This table holds calculated volume per atom and band gap on the k-point mesh for 13 crystals of space group R-3. The method was PBE+U, and the program was VASP. Zero stands for any gap under 0.1 eV.

```json
[
  {"crystal": "Mn7HgO12", "volume per atom (Å³)": 10.63, "gap on the k-point mesh (eV)": 0.00},
  {"crystal": "LiTi2Cr6O13", "volume per atom (Å³)": 11.35, "gap on the k-point mesh (eV)": 0.00},
  {"crystal": "BaCrB2O6", "volume per atom (Å³)": 12.42, "gap on the k-point mesh (eV)": 0.00},
  {"crystal": "Mn4Ni3PbO12", "volume per atom (Å³)": 10.34, "gap on the k-point mesh (eV)": 0.00},
  {"crystal": "NdEu2Pd2", "volume per atom (Å³)": 29.01, "gap on the k-point mesh (eV)": 0.00},
  {"crystal": "NaCr3Al4O12", "volume per atom (Å³)": 9.42, "gap on the k-point mesh (eV)": 0.00},
  {"crystal": "Ni7SnO12", "volume per atom (Å³)": 9.61, "gap on the k-point mesh (eV)": 0.35},
  {"crystal": "LuV4Ni3O12", "volume per atom (Å³)": 10.32, "gap on the k-point mesh (eV)": 0.85},
  {"crystal": "NaVAsO4", "volume per atom (Å³)": 14.66, "gap on the k-point mesh (eV)": 1.16},
  {"crystal": "Na2MnB2O6", "volume per atom (Å³)": 10.23, "gap on the k-point mesh (eV)": 1.62},
  {"crystal": "TlNiSbO4", "volume per atom (Å³)": 17.41, "gap on the k-point mesh (eV)": 1.89},
  {"crystal": "Ca6Cr3RhO12", "volume per atom (Å³)": 12.08, "gap on the k-point mesh (eV)": 1.91},
  {"crystal": "CoGeB2O6", "volume per atom (Å³)": 9.04, "gap on the k-point mesh (eV)": 3.29}
]
```

Split by whether they contain boron, the crystals give mean band gaps on the k-point mesh of 1.64 eV for the 3 that do and 0.62 eV for the others. No clear link between band gap on the k-point mesh and volume per atom appears here.

These calculations do not show whether all of these crystals can be made, and some exist only on paper.